Using LDA in GPAW, we calculated the density of states near the Fermi level and Fermi velocity of 15 crystals of two elements, and the results are listed below. For mean atomic mass, the formula is all that is needed, so this column is not a calculated property.

```
crystal     structure  DOS within 0.2 eV of the Fermi level (states/eV per atom)  mean Fermi velocity (×10⁵ m/s)  mean atomic mass (u)
LiAl            Fd-3m                                                      0.172                             5.4                 16.96
ReO3        ReO3 type                                                      0.206                             9.1                 58.55
ScH2         fluorite                                                      0.232                             5.7                 15.66
Ag3Au      Cu3Au type                                                      0.258                            10.8                130.15
GeAs        rock salt                                                      0.340                            14.7                 73.78
InSb             Pmmn                                                      0.395                            11.7                118.29
GeSn2        fluorite                                                      0.400                             9.7                103.35
YS          rock salt                                                      0.425                             9.2                 60.48
CaSi             Cmcm                                                      0.480                             3.7                 34.08
YAg         CsCl type                                                      0.662                             5.4                 98.39
YTl         CsCl type                                                      0.691                             3.5                146.64
Nb2Si    antifluorite                                                      0.751                             5.1                 71.30
ZrAs         wurtzite                                                      1.725                             1.7                 83.07
Fe3Pd      Cu3Au type                                                      1.733                             2.5                 68.49
IrRu        CsCl type                                                      2.171                             2.9                146.64
```

There is a general tendency for the Fermi velocity to be lower in crystals whose density of states near the Fermi level is higher. Counterexample: InSb, density of states near the Fermi level 0.395 states/eV per atom, Fermi velocity 11.7 ×10⁵ m/s, against LiAl, density of states near the Fermi level 0.172 states/eV per atom, Fermi velocity 5.4 ×10⁵ m/s. The density of states near the Fermi level is higher for InSb, the Fermi velocity higher.